Calculated minimum direct gap and ionisation energy of films that contain cadmium

The minimum direct gap and ionisation energy in this table belong to 11 films that contain cadmium and result from calculations with r2SCAN in VASP 6.6.1.

| crystal | crystal structure | film | minimum direct gap (eV) | ionisation energy (eV) |
|---|---|---|---|---|
| CdSiSbN(11-20) | P3m1 | 7.8 Å | 1.304 | 5.0 |
| Cd6TeS5(100) | C2 | 18.9 Å | 1.549 | 5.9 |
| BaCd2P2(10-11) | P-3m1 | 10.3 Å | 1.404 | 3.8 |
| Cd2Pb3Se5(010) | C2/m | 9.0 Å | 1.435 | 4.8 |
| Cd5Te4Se(100) | I-4m2 | 6.8 Å | 1.682 | 5.5 |
| Zn2CdS3(100) | Cmc2_1 | 17.8 Å | 2.564 | 6.5 |
| Cd5TeSe2S2(100) | I-4m2 | 8.6 Å | 1.528 | 5.7 |
| MgCdSeS(11-20) | P3m1 | 6.3 Å | 2.885 | 6.4 |
| MgCd5SeS5(10-10) | P31m | 18.6 Å | 2.104 | 6.3 |
| MgZnCd3Te5(11-20) | R3m | 6.8 Å | 2.123 | 5.6 |
| CsCd4P3(11-20) | R-3m | 4.3 Å | 1.374 | 3.4 |

You can see a tendency for the minimum direct gap to be larger where the ionisation energy is higher. CdSiSbN(11-20) and BaCd2P2(10-11) go against the tendency. The ionisation energy of CdSiSbN(11-20) is higher (5.0 eV, compared with 3.8 eV), and still its minimum direct gap is smaller: 1.304 eV compared with 1.404 eV.